For 10 point defects in crystals that contain titanium, I calculated outward shift of the neighbours, defect formation energy and density of states near the Fermi level with PBEsol in Quantum ESPRESSO, and the table collects them.

| crystal | crystal structure | defect | mean outward shift of neighbours (Å) | defect formation energy (eV) | DOS within 0.4 eV of the Fermi level (states/eV per atom) |
|---|---|---|---|---|---|
| TiNbCo4 | F-43m | Ti-on-Nb antisite, cell of 24 atoms | -0.009 | -0.418 | 1.43 |
| TiSb2 | I4/mcm | Ti vacancy, cell of 23 atoms | 0.010 | 2.074 | 0.50 |
| TiNbN2 | I4_1/amd | Nb-on-Ti antisite, cell of 32 atoms | 0.050 | 1.525 | 0.45 |
| Zr3TiN4 | Pm-3m | Ti vacancy, cell of 31 atoms | 0.140 | 2.587 | 0.36 |
| Zr2Ti2CN3 | R3m | N vacancy (site 2 of 3), cell of 31 atoms | 0.070 | 3.136 | 0.35 |
| Hf2TiN3 | P-3m1 | Hf-on-Ti antisite, cell of 24 atoms | 0.030 | 0.025 | 0.32 |
| TiMoN2 | P-3m1 | Mo-on-Ti antisite, cell of 36 atoms | 0.022 | 1.775 | 0.31 |
| TiTaC2 | P4/mmm | Ti vacancy, cell of 31 atoms | 0.068 | 6.755 | 0.26 |
| Zr3TiC4 | Pm-3m | Zr vacancy, cell of 31 atoms | 0.069 | 9.345 | 0.26 |
| TiNbB4 | P6/mmm | Nb vacancy, cell of 23 atoms | -0.037 | 3.527 | 0.17 |

Mostly, the crystals with a higher defect formation energy show a lower density of states near the Fermi level. Against the tendency, the Ti vacancy in TiSb2 and the Hf-on-Ti antisite in Hf2TiN3 stand the other way round in density of states near the Fermi level: the Ti vacancy in TiSb2 has the higher defect formation energy (2.074 eV vs. 0.025 eV), but a density of states near the Fermi level of 0.50 states/eV per atom, which is higher than 0.32 states/eV per atom. Averaged over the 3 crystals that contain niobium, the density of states near the Fermi level is 0.68 states/eV per atom, compared with 0.34 states/eV per atom for the rest.